### Table of lattice parameter b and formation energy for crystals of space group Fmm2 that contain lead

The table lists the lattice parameter b and formation energy of 8 crystals of space group Fmm2 that contain lead. All values were calculated with r2SCAN in VASP.

```
crystal      b (Å)  formation energy (eV/atom)
Fe2Sn3Pb      9.60                       0.194
Au12Pb3Sb    11.49                      -0.010
Pb2SeS3       8.82                      -0.405
Mg2Pb2Te3Se   9.59                      -0.700
Fe2SnPb3      9.81                       0.251
Cs2Pb2Br5Cl  12.00                      -1.646
Pb4TeSeS2    12.32                      -0.584
Pb2Se3S       9.05                      -0.402
```

The lattice parameter b is largest for Pb4TeSeS2, at 12.32 Å. It is smallest for Pb2SeS3, at 8.82 Å. The lattice parameter b and the formation energy show no clear relation in this table. The lattice parameter b of Fe2Sn3Pb (9.60 Å) is close to that of Mg2Pb2Te3Se (9.59 Å). The formation energy is not. It is 0.194 eV/atom for Fe2Sn3Pb and -0.700 eV/atom for Mg2Pb2Te3Se.